Below are the outward shift of the neighbours and maximum shift of a host atom of 13 point defects in crystals that contain silicon, each obtained from a PBE calculation in VASP.

| crystal | crystal structure | defect | mean outward shift of neighbours (Å) | max. shift of a host atom (Å) |
|---|---|---|---|---|
| ScNi2Si2 | I4/mmm | Ni-on-Si antisite, cell of 25 atoms | -0.001 | 0.04 |
| Si3N4 | I-43d | N vacancy, cell of 27 atoms | -0.053 | 0.08 |
| CoNiSi4 | I4_1/amd | Ni vacancy, cell of 23 atoms | -0.095 | 0.11 |
| Pt2Si3 | P6_3/mmc | Si vacancy (4-fold site), cell of 29 atoms | 0.055 | 0.12 |
| SiGe3Sn2N8 | Pm | N vacancy (site 7 of 8), cell of 27 atoms | -0.106 | 0.16 |
| Si4SnC5 | P3m1 | C vacancy (site 4 of 5), cell of 29 atoms | -0.014 | 0.18 |
| BaSi2 | Pnma | Ba vacancy (9-fold site), cell of 23 atoms | 0.025 | 0.21 |
| SiGe5N8 | Pm | Ge vacancy (site 1 of 5), cell of 27 atoms | 0.030 | 0.22 |
| Si7Sn | R3m | Si vacancy (site 3 of 7), cell of 31 atoms | -0.242 | 0.32 |
| Si3C2 | R-3m | C-on-Si antisite (next to 1 C), cell of 40 atoms | -0.360 | 0.36 |
| Si3Ge3Sn | Imm2 | Sn vacancy (next to 2 Ge and 2 Si), cell of 27 atoms | -0.256 | 0.37 |
| Si2GeC | P3m1 | Ge vacancy (site 1 of 3), cell of 35 atoms | -0.399 | 0.47 |
| Si3Ge4Sn | R3m | Ge vacancy (site 3 of 4), cell of 31 atoms | -0.556 | 2.28 |

For the Ge vacancy in Si3Ge4Sn the maximum shift of a host atom is 2.28 Å, the largest maximum shift of a host atom listed. For the Ni-on-Si antisite in ScNi2Si2 it is 0.04 Å, the smallest maximum shift of a host atom listed. Where the outward shift of the neighbours is larger, the maximum shift of a host atom is usually smaller. Compare the Ge vacancy in SiGe5N8 and the Ni vacancy in CoNiSi4: outward shift of the neighbours 0.030 Å against -0.095 Å, maximum shift of a host atom 0.22 Å against 0.11 Å. Despite the larger outward shift of the neighbours, the Ge vacancy in SiGe5N8 has the larger maximum shift of a host atom. The mean maximum shift of a host atom is 0.70 Å among the 5 crystals that contain germanium and 0.18 Å among the others.